This table shows the shear modulus, mean nearest-neighbour distance, Poisson's ratio and transverse speed of sound of 11 crystals of space group P4/mmm that contain iridium. None of the values is measured: all were calculated in MACE with MACE-MPA-0.

\begin{tabular}{lrrrr}
\hline
crystal & shear modulus (GPa) & mean nearest-neighbour distance (Å) & Poisson's ratio & transverse speed of sound (km/s) \\
\hline
IrRu & 249 & 2.71 & 0.238 & 3.811 \\
CrIr & 177 & 2.65 & 0.209 & 3.409 \\
TaIr2W & 149 & 2.76 & 0.297 & 2.726 \\
NbCo2Ir & 126 & 2.65 & 0.305 & 3.151 \\
Al2RhIr & 108 & 2.60 & 0.297 & 3.182 \\
TiCo2Ir & 100 & 2.62 & 0.292 & 2.929 \\
TiTaIr2 & 93 & 2.70 & 0.344 & 2.378 \\
Al2PtIr & 85 & 2.64 & 0.343 & 2.562 \\
Sr2TiIrO6 & 74 & 2.14 & 0.310 & 3.313 \\
Al4CuIr & 55 & 2.54 & 0.300 & 3.014 \\
Ga2CoIr & 54 & 2.59 & 0.379 & 2.099 \\
\hline
\end{tabular}

If we compare the shear modulus with the mean nearest-neighbour distance, we see a general tendency for a higher shear modulus to come with a larger mean nearest-neighbour distance. We should not read too much into this tendency. For Al2RhIr the shear modulus is 108 GPa and for TiTaIr2 it is 93 GPa, so Al2RhIr has the higher shear modulus. Its mean nearest-neighbour distance, however, is smaller, at 2.60 Å against 2.70 Å. The mean nearest-neighbour distance ranges from 2.14 Å for Sr2TiIrO6 to 2.76 Å for TaIr2W.